## Point defects in crystals that contain arsenic: computed outward shift of the neighbours and maximum shift of a host atom

The table lists outward shift of the neighbours and maximum shift of a host atom for 9 point defects in crystals that contain arsenic, calculated at the PBEsol level with the unnamed plane-wave code.

```
crystal     crystal structure                                                                         defect  mean outward shift of neighbours (Å)  max. shift of a host atom (Å)
Zn2Ni2SbAs               P4mm                                                   Sb vacancy, cell of 23 atoms                                  0.04                          0.096
GaInAs2                  P3m1                                            Ga-on-In antisite, cell of 36 atoms                                 -0.13                          0.141
AlIn6As7                   Cm                                     As vacancy (site 5 of 7), cell of 27 atoms                                 -0.25                          0.689
Ti4As3                  I-43d                                            As-on-Ti antisite, cell of 28 atoms                                  0.01                          0.194
Sn4As3                   R-3m                                     Sn vacancy (6-fold site), cell of 27 atoms                                  0.04                          0.143
LaCrAsS                P4/nmm                                            Cr-on-As antisite, cell of 32 atoms                                 -0.25                          0.253
In3Sb2As                 Imm2  As-on-Sb antisite, +2.25% biaxial strain in the (001) plane, cell of 30 atoms                                 -0.14                          0.146
BeCdGe2As4                I-4                                            As-on-Cd antisite, cell of 32 atoms                                  0.03                          0.070
Ta5As4                   I4/m                                    Ta vacancy (13-fold site), cell of 26 atoms                                 -0.02                          0.135
```

In general, the outward shift of the neighbours is smaller where the maximum shift of a host atom is larger. The As-on-Ti antisite in Ti4As3 and the Ga-on-In antisite in GaInAs2 go against this tendency: the As-on-Ti antisite in Ti4As3 has the larger maximum shift of a host atom (0.194 Å against 0.141 Å), yet its outward shift of the neighbours is larger (0.01 Å against -0.13 Å).